Table of change in volume per atom, distance to the site's neighbours and substitution energy for tantalum-doped crystals

Recorded below are the change in volume per atom, distance to the site's neighbours and substitution energy of 14 tantalum-doped crystals. Every value was calculated with PET-OMat-S+D3(BJ) using UPET.

| crystal | crystal structure | defect | change in volume (%) | mean distance to neighbours (Å) | substitution energy (eV) |
|---|---|---|---|---|---|
| ZrSe2 | CdI2 type | Ta-doped, cell of 27 atoms | −1.87 | 2.61 | 1.788 |
| ZrSnSe3S | Cm | Ta-doped, cell of 36 atoms | −1.06 | 2.56 | 1.578 |
| WMoSe4 | P-6m2 | Ta-doped, cell of 24 atoms | 0.48 | 2.56 | −0.856 |
| WMoSe3S | P3m1 | Ta-doped, cell of 36 atoms | 0.37 | 2.50 | −0.843 |
| WMoSe2S2 | P3m1 | Ta-doped, cell of 24 atoms | 0.55 | 2.50 | −0.809 |
| TiSn2S6 | P-3m1 | Ta-doped, cell of 36 atoms | 0.53 | 2.48 | 0.654 |
| WMoTe2S2 | P-6m2 | Ta-doped, cell of 24 atoms | 0.44 | 2.47 | −1.203 |
| MoSeS | P-6m2 | Ta-doped, cell of 24 atoms | 0.55 | 2.44 | −0.762 |
| W4TeS7 | P3m1 | Ta-doped, cell of 36 atoms | 0.33 | 2.44 | −0.833 |
| Mo4Se3S5 | P3m1 | Ta-doped, cell of 36 atoms | 0.35 | 2.44 | −0.645 |
| Y2O3 | C2/m | Ta-doped, cell of 45 atoms | −1.04 | 2.29 | 4.682 |
| CaF2 | fluorite | Ta-doped, cell of 24 atoms | −1.21 | 2.29 | 8.912 |
| TiSnPb2O6 | P4mm | Ta-doped, cell of 40 atoms | −0.90 | 2.01 | −4.206 |
| Ba3Nb2O8 | R-3m | Ta-doped, cell of 26 atoms | −0.03 | 1.86 | −0.886 |

The distance to the site's neighbours ranges from 1.86 Å for Ta-doped Ba3Nb2O8 to 2.61 Å for Ta-doped ZrSe2. No clear relation between the distance to the site's neighbours and the substitution energy appears in this table. Dividing the table by whether the crystals contain oxygen gives a mean distance to the site's neighbours of 2.05 Å for the 3 that do and 2.48 Å for those that do not. All defects are taken as neutral, with energies given for exchange of atoms with the pure elements.